For this exercise we calculated the band gaps of 13 crystals that contain arsenic with WC, using PySCF, and collected the results in the table. Before the calculations, all structures were relaxed with a different method, r2SCAN. The mean atomic mass is included for comparison. It is taken from the formula and does not depend on the calculations.

| crystal | structure | band gap (eV) | mean atomic mass (u) |
|---|---|---|---|
| Al2GaAsP2 | P3m1 | 1.34 | 43.43 |
| Li3As | Fm-3m | 1.24 | 23.94 |
| Al4In2As5P | Pm | 1.11 | 61.93 |
| AlInAsP | R3m | 1.11 | 61.92 |
| Li9Sb2As | Immm | 0.73 | 31.74 |
| Al3GaSbAs2P | Pm | 0.62 | 56.66 |
| Al2BAsP2 | P3m1 | 0.61 | 33.61 |
| Al3SbAs2 | P3m1 | 0.34 | 58.76 |
| BaAs | P-6m2 | 0.15 | 106.13 |
| KIn2AsC | P4mm | 0.00 | 71.13 |
| IrPbAsP | P3m1 | 0.00 | 126.33 |
| OsPbAsP | P3m1 | 0.00 | 125.83 |
| AlSbAsP | Cm | 0.00 | 63.66 |

In most cases, the crystal with the larger band gap has the lower mean atomic mass. The tendency does not hold for Al4In2As5P and Al2BAsP2. The band gap of Al4In2As5P is larger, 1.11 eV against 0.61 eV, but its mean atomic mass, 61.93 u, is higher than that of Al2BAsP2, 33.61 u.